### Computed band gaps for crystals of space group R3m

The following table gives band gaps for 9 crystals of space group R3m. The values were obtained from r2SCAN+D3(BJ) calculations performed with VASP. The structures used here are those obtained from an earlier relaxation with PBE+D3(BJ). The mean atomic mass is not a calculated result but follows directly from the chemical formula. Calculations of this kind do not establish whether all of these crystals can be made, and some of them exist only on paper.

| crystal | band gap (eV) | mean atomic mass (u) |
|---|---|---|
| MgCuPI | 0.000 | 61 |
| BiSbS3 | 0.596 | 85 |
| ZnGeN2 | 0.000 | 42 |
| BiSbSe3 | 0.154 | 114 |
| Bi2Sb2Te3S3 | 0.486 | 114 |
| BiSbTe3 | 0.248 | 143 |
| AlInCdS4 | 1.376 | 55 |
| In2PBr | 1.398 | 85 |
| GeSiC2 | 1.305 | 31 |

The band gap is not monotonic along the series BiSbS3 0.596 eV, BiSbSe3 0.154 eV, BiSbTe3 0.248 eV, in which only one element changes down its group. The band gap and the mean atomic mass of these crystals do not appear to be related in any systematic way.